Table of band gap, ionisation energy and electron affinity for films that contain aluminium

The table below lists the band gap, ionisation energy and electron affinity of 9 films that contain aluminium, as I calculated them with PBEsol in GPAW 26.7.0. All calculations start from structures that I relaxed earlier with r2SCAN.

```json
[
  {"crystal": "AlGa4P5(100)", "crystal structure": "Imm2", "film": "3.9 Å", "band gap (eV)": 2.01, "ionisation energy (eV)": 5.7, "electron affinity (eV)": 3.734},
  {"crystal": "AlN(110)", "crystal structure": "zinc blende", "film": "6.2 Å", "band gap (eV)": 2.52, "ionisation energy (eV)": 5.7, "electron affinity (eV)": 3.223},
  {"crystal": "Al3SbPN(010)", "crystal structure": "Cm", "film": "5.4 Å", "band gap (eV)": 0.35, "ionisation energy (eV)": 4.9, "electron affinity (eV)": 4.582},
  {"crystal": "GaAlAs2(100)", "crystal structure": "Pmn2_1", "film": "4.0 Å", "band gap (eV)": 1.82, "ionisation energy (eV)": 5.4, "electron affinity (eV)": 3.570},
  {"crystal": "AlIn2As3(010)", "crystal structure": "Imm2", "film": "18.9 Å", "band gap (eV)": 0.71, "ionisation energy (eV)": 4.9, "electron affinity (eV)": 4.152},
  {"crystal": "AlGa2P3(100)", "crystal structure": "C2", "film": "5.8 Å", "band gap (eV)": 0.50, "ionisation energy (eV)": 5.5, "electron affinity (eV)": 4.964},
  {"crystal": "Al3Ga2P5(010)", "crystal structure": "Cm", "film": "7.7 Å", "band gap (eV)": 1.33, "ionisation energy (eV)": 5.6, "electron affinity (eV)": 4.222},
  {"crystal": "Al2Ga2AsP3(010)", "crystal structure": "Cm", "film": "7.9 Å", "band gap (eV)": 1.26, "ionisation energy (eV)": 5.4, "electron affinity (eV)": 4.160},
  {"crystal": "AlInAsP(100)", "crystal structure": "Pmn2_1", "film": "6.1 Å", "band gap (eV)": 0.68, "ionisation energy (eV)": 5.3, "electron affinity (eV)": 4.658}
]
```

Crystals with a larger electron affinity mostly have a smaller band gap. I note Al3Ga2P5(010) and AlIn2As3(010) as one departure from the rule. The electron affinity of Al3Ga2P5(010) (4.222 eV) is larger than that of AlIn2As3(010) (4.152 eV), and still its band gap, 1.33 eV, is larger than 0.71 eV. The band gap of AlN(110), 2.52 eV, is the largest in the table, and that of Al3SbPN(010), 0.35 eV, is the smallest.